## Tin interstitials in crystals that contain tin: defect formation energy and gap between filled and empty levels

Below are 14 tin interstitials in crystals that contain tin. For each one, the table gives defect formation energy and gap between filled and empty levels. The values come from PBEsol calculations in VASP 6.6.1.

| crystal | crystal structure | defect | defect formation energy (eV) | gap between filled and empty levels (eV) |
|---|---|---|---|---|
| Si4SnC5 | I-4m2 | Sn interstitial, cell of 51 atoms | 10.8 | 0.00 |
| TiSn3S8 | R-3m | Sn interstitial, cell of 25 atoms | -0.8 | 0.00 |
| Si14GeSn | P-42m | Sn interstitial, cell of 33 atoms | 3.4 | 0.00 |
| YNbNi2Sn2 | R3m | Sn interstitial, cell of 25 atoms | 2.4 | 0.00 |
| Ca6GeSnO2 | Fm-3m | Sn interstitial, cell of 31 atoms | 2.3 | 0.00 |
| Ba2TiSnO6 | Fm-3m | Sn interstitial, cell of 31 atoms | 8.7 | 0.82 |
| CoCu2SnS4 | I-42m | Sn interstitial, cell of 33 atoms | 1.8 | 0.00 |
| SiSn | zinc blende | Sn interstitial, cell of 33 atoms | 2.8 | 0.04 |
| Sn4Se3S5 | Cm | Sn interstitial, cell of 25 atoms | -0.3 | 0.00 |
| K5SnAs3 | P2_1/c | Sn interstitial, cell of 37 atoms | 1.3 | 0.34 |
| Si2GeSn | Pmm2 | Sn interstitial, cell of 33 atoms | 3.1 | 0.00 |
| Si3Ge2Sn | P3m1 | Sn interstitial, +1% biaxial strain in the (0001) plane, cell of 25 atoms | 2.9 | 0.00 |
| Mg2SiSnN4 | I-4 | Sn interstitial, cell of 33 atoms | 7.8 | 0.37 |
| CdCu2SnS4 | I-42m | Sn interstitial, cell of 33 atoms | 2.2 | 0.37 |

There is no clear link between gap between filled and empty levels and defect formation energy in these data.

All defects here are neutral. The energies refer to exchanging atoms with the pure elements.